This entry records the longitudinal speed of sound, shear modulus, volume per atom and transverse speed of sound of 13 crystals of space group Pm. The values came from PET-MAD-S 1.6 calculations run in UPET 0.3.1.

```
crystal,longitudinal speed of sound (km/s),shear modulus (GPa),volume per atom (Å³),transverse speed of sound (km/s)
K6Au2Si5Ge3,3.30,11,29.51,1.77
Ba7CaPb16,2.19,12,37.39,1.22
Cu2AgAu3Sn2,3.06,16,18.09,1.14
ZnCd3TeSeS2,3.78,17,26.90,1.82
Mg2Zn2TeSeS2,4.69,23,24.20,2.43
Zn3CdSeS3,4.70,26,21.73,2.39
GaIn3SbP3,4.47,29,26.43,2.44
Zn6Be4Te6SeS3,4.42,30,22.88,2.46
ZrSi3Ge2N8,7.41,32,12.13,2.75
Al3GaSb2As2,4.86,33,26.05,2.77
Y2GaBAs4,4.96,41,22.42,2.81
HfSiGe3SnN8,5.89,48,13.33,2.86
Zr3Nb5Si8,7.01,105,16.05,4.10
```

The volume per atom was largest for Ba7CaPb16 (37.39 Å³) and smallest for ZrSi3Ge2N8 (12.13 Å³). The table showed a tendency for the volume per atom to be smaller in crystals whose longitudinal speed of sound was higher. One case ran the other way: Al3GaSb2As2, with the higher longitudinal speed of sound (4.86 km/s against 3.06 km/s for Cu2AgAu3Sn2), had a volume per atom of 26.05 Å³, larger than the 18.09 Å³ of Cu2AgAu3Sn2.